Computed c-axis Drude plasma energy, basal-plane product of resistivity and mean free path, density of states near the Fermi level and mean nearest-neighbour distance for crystals of space group P3m1

Here we collect c-axis Drude plasma energy, basal-plane product of resistivity and mean free path, density of states near the Fermi level and mean nearest-neighbour distance of 10 crystals of space group P3m1, each value calculated with PBE using VASP.

\begin{tabular}{lrrrr}
\hline
crystal & c-axis Drude plasma energy (eV) & basal-plane product of resistivity and mean free path (×10⁻¹⁶ Ω m²) & DOS within 0.2 eV of the Fermi level (states/eV per atom) & mean nearest-neighbour distance (Å) \\
\hline
Fe2NiCu & 4.79 & 7.1 & 0.8 & 2.5059 \\
ZrWC & 1.53 & 45.3 & 0.5 & 2.1978 \\
Al3CoCu & 3.76 & 13.2 & 0.3 & 2.4339 \\
WSi2C3 & 1.76 & 18.4 & 0.3 & 1.9296 \\
RuMo & 4.55 & 5.8 & 0.9 & 2.6895 \\
CoRh & 3.96 & 5.3 & 1.4 & 2.5248 \\
Ti2NbCN2 & 6.00 & 8.5 & 0.4 & 2.1442 \\
ZrHf2C2N & 4.31 & 13.6 & 0.2 & 2.2962 \\
Ga3CoCu & 3.50 & 13.3 & 0.3 & 2.4454 \\
AuPd3SnBi & 5.33 & 10.2 & 0.5 & 2.8098 \\
\hline
\end{tabular}

Among these crystals, CoRh shows the highest density of states near the Fermi level (1.4 states/eV per atom), while ZrHf2C2N shows the lowest (0.2 states/eV per atom). We see a general tendency for a larger basal-plane product of resistivity and mean free path to go with a lower density of states near the Fermi level. ZrWC and Al3CoCu do not fit the tendency. With the larger basal-plane product of resistivity and mean free path (45.3 ×10⁻¹⁶ Ω m² against 13.2 ×10⁻¹⁶ Ω m²), ZrWC still has the higher density of states near the Fermi level (0.5 states/eV per atom against 0.3 states/eV per atom). Mean density of states near the Fermi level: 0.3 states/eV per atom for the 4 crystals that contain carbon, 0.7 states/eV per atom for all others.